Results for the elastic constant C33, shear modulus and longitudinal speed of sound of crystals of space group P-3m1

Calculations with MACE-MPA-0 in MACE gave the elastic constant C33, shear modulus and longitudinal speed of sound for 15 crystals of space group P-3m1, which are tabulated below.

| crystal | C33 (GPa) | shear modulus (GPa) | longitudinal speed of sound (km/s) |
|---|---|---|---|
| Zr3C2N | 488.32 | 183 | 8.693 |
| Fe3Co2Ni | 377.59 | 78 | 6.015 |
| SnPb2S3 | 67.79 | 24 | 3.542 |
| NiCu3Ir2 | 301.64 | 82 | 4.788 |
| HfTi2CN2 | 446.63 | 177 | 7.750 |
| ScAlCu2O4 | 387.24 | 49 | 6.587 |
| Ag3I2Br | 47.23 | 9 | 2.697 |
| CoCuPd | 302.17 | 67 | 5.119 |
| LuScIn2O6 | 215.28 | 56 | 5.871 |
| Ta2Co3Si4 | 301.04 | 62 | 5.612 |
| Hf2TiC2N | 462.86 | 182 | 6.782 |
| Ba3Hf2SnO9 | 268.51 | 91 | 5.921 |
| ZnCu2SnO4 | 293.99 | 30 | 5.214 |
| Fe5CoTe6 | 122.26 | 48 | 3.746 |
| Sc5AlN6 | 452.32 | 153 | 9.848 |

Crystals with a higher longitudinal speed of sound mostly showed a higher elastic constant C33 as well. One deviation concerned LuScIn2O6 and NiCu3Ir2. Although LuScIn2O6 had the higher longitudinal speed of sound, with 5.871 km/s against 4.788 km/s, its elastic constant C33 (215.28 GPa) was lower than that of NiCu3Ir2 (301.64 GPa). The mean elastic constant C33 was 462.53 GPa among the 4 crystals that contain nitrogen and 244.07 GPa among the others. The elastic constant C33 ranged from 47.23 GPa for Ag3I2Br to 488.32 GPa for Zr3C2N.